### Change in volume per atom, density of states near the Fermi level and distance to the site's neighbours for a set of point defects in crystals that contain nitrogen

Listed here are the change in volume per atom, density of states near the Fermi level and distance to the site's neighbours of 9 point defects in crystals that contain nitrogen. All values were obtained from PBE calculations run in VASP.

```
crystal     crystal structure                      defect  change in volume (%)  DOS within 0.4 eV of the Fermi level (states/eV per atom)  mean distance to neighbours (Å)
TaNb3V2N6                P3m1                     11.1% W                 -0.39                                                        0.1                             2.18
ZrHf2Ti2N5             I4/mmm                        4% O                  0.10                                                        0.4                             2.31
Ta4CN2                 I4/mmm                       10% O                  0.19                                                        0.4                             2.28
NbMoN2               P6_3/mmc  Hf-doped, cell of 32 atoms                  0.53                                                        0.3                             2.28
Ti2CN                    R-3m  Zr-doped, cell of 28 atoms                  2.20                                                        0.3                             2.22
MoN                  P6_3/mmc                    6.25% Sn                  2.46                                                        0.4                             2.39
ZrTiN2                   R-3m   P-doped, cell of 28 atoms                  4.10                                                        0.4                             2.41
Ti3CN2                  P-3m1                       25% P                  9.21                                                        0.4                             2.52
TaN                  P6_3/mmc                       25% S                  9.66                                                        0.3                             2.51
```

Of all entries, Ti3CN2 with 25% P has the largest distance to the site's neighbours, at 2.52 Å, while TaNb3V2N6 with 11.1% W has the smallest distance to the site's neighbours, at 2.18 Å. A larger distance to the site's neighbours mostly goes together with a larger change in volume per atom in this table. Exceptions exist, such as ZrHf2Ti2N5 with 4% O compared with Zr-doped Ti2CN. The distance to the site's neighbours of ZrHf2Ti2N5 with 4% O (2.31 Å) is larger than that of Zr-doped Ti2CN (2.22 Å), but its change in volume per atom (0.10 %) is smaller than 2.20 %.